Calculated values of Debye temperature and longitudinal speed of sound are given below for 11 crystals of space group Imm2. All were obtained with PET-MAD-S 1.6 using UPET 0.3.1.

| crystal | elastic Debye temperature (K) | longitudinal speed of sound (km/s) |
|---|---|---|
| B5SbP4 | 836 | 9.4 |
| Hf2Ta2NbC5 | 519 | 6.1 |
| Al5As2P3 | 464 | 6.8 |
| Al2Ga3As3N2 | 437 | 5.9 |
| Nb2GeSe | 423 | 5.8 |
| Al2CuAg | 347 | 5.0 |
| Ga2In3P5 | 334 | 5.1 |
| Ga3SbAsP | 321 | 4.8 |
| AlGa6InSb6As2 | 250 | 4.1 |
| GaIn2BiSb2 | 195 | 3.4 |
| RbSrBi | 134 | 2.5 |

The highest Debye temperature in the table is found for B5SbP4 (836 K), the lowest for RbSrBi (134 K). Crystals with a higher Debye temperature tend to have a higher longitudinal speed of sound as well. This tendency is not followed by Hf2Ta2NbC5 and Al5As2P3. Although Hf2Ta2NbC5 has the higher Debye temperature (519 K against 464 K), its longitudinal speed of sound is lower (6.1 km/s against 6.8 km/s). Averaged over the 3 crystals that contain indium, the Debye temperature is 260 K. For the other crystals the average is 435 K.